## Effective electron mass, Poisson's ratio and band gap for a set of crystals of space group P2_1/m

The table below lists effective electron mass, Poisson's ratio and band gap for 14 crystals of space group P2_1/m. All values were calculated at the PBEsol level with the unnamed plane-wave code.

```
crystal,electron mass (mₑ),Poisson's ratio,band gap (eV)
TiSnO3,3.64,0.24,2.02
La2Si2O7,0.72,0.31,4.90
Th2BrN2Cl,0.64,0.26,2.31
CsAg2BrCl2,0.45,0.29,1.93
Lu2Si2O7,0.43,0.26,4.89
Si2GeN4,0.42,0.30,3.62
Bi4SeS5,0.42,0.29,1.04
CsAg2ICl2,0.41,0.34,2.20
YCdBrO2,0.40,0.35,2.34
SiGeSnN4,0.28,0.35,1.75
SrAgBiSe3,0.24,0.29,0.85
SiSn2N4,0.21,0.37,1.07
Ge2SnN4,0.19,0.35,1.13
GeSn2N4,0.13,0.36,0.53
```

A larger effective electron mass mostly goes with a lower Poisson's ratio in this set. La2Si2O7 and Lu2Si2O7 do not follow this tendency. La2Si2O7 has the larger effective electron mass (0.72 mₑ against 0.43 mₑ), but its Poisson's ratio (0.31) is higher than that of Lu2Si2O7 (0.26). The mean Poisson's ratio is 0.34 over the 4 crystals that contain germanium and 0.30 over all other entries. Of the crystals listed, SiSn2N4 has the highest Poisson's ratio, at 0.37, and TiSnO3 the lowest, at 0.24.